Density of states near the Fermi level, volume per atom and density of selected crystals of space group R-3m that contain rhodium

The following table summarizes calculated density of states near the Fermi level, volume per atom and density for 13 crystals of space group R-3m that contain rhodium. The calculations employed r2SCAN as implemented in the unnamed code. Calculations of this sort leave open whether all the crystals can be produced, as some of them have not been realised beyond theory.

```
crystal     DOS within 0.2 eV of the Fermi level (states/eV per atom)  volume per atom (Å³)  density (g/cm³)
PtRh                                                              1.6                14.519             17.0
RhIr                                                              1.1                13.952             17.6
RhRu                                                              1.0                13.606             12.4
Ti3Co4Rh                                                          0.7                12.458              8.0
Hf2Al3Rh                                                          0.7                16.646              9.0
AlRh                                                              0.7                13.892              7.8
Rh3Sn2S2                                                          0.6                17.770              8.1
Zr2AlRh4Pb                                                        0.6                16.806             10.2
Rh3Pb2S2                                                          0.5                19.014              9.8
Zr2AlRh4Sb                                                        0.4                16.525              9.3
Zr2AlRh4Bi                                                        0.4                17.091             10.1
Li2Ga4PtRh                                                        0.3                13.885              8.8
PdRhO2                                                            0.1                12.034              8.3
```

The largest volume per atom in the table, 19.014 Å³, belongs to Rh3Pb2S2, and the smallest, 12.034 Å³, to PdRhO2. A comparison of the volume per atom with the density yields no discernible pattern across this set. In units of g/cm³, the density is 1.6605 times the mean atomic mass in u divided by the volume per atom in Å³. Separating the 3 crystals that contain zirconium from the rest gives mean volume per atom values of 16.807 Å³ and 14.778 Å³, respectively. The comparison of RhIr with AlRh is instructive: the volume per atom is practically equal (13.952 Å³ versus 13.892 Å³), while the density differs clearly (17.6 g/cm³ versus 7.8 g/cm³).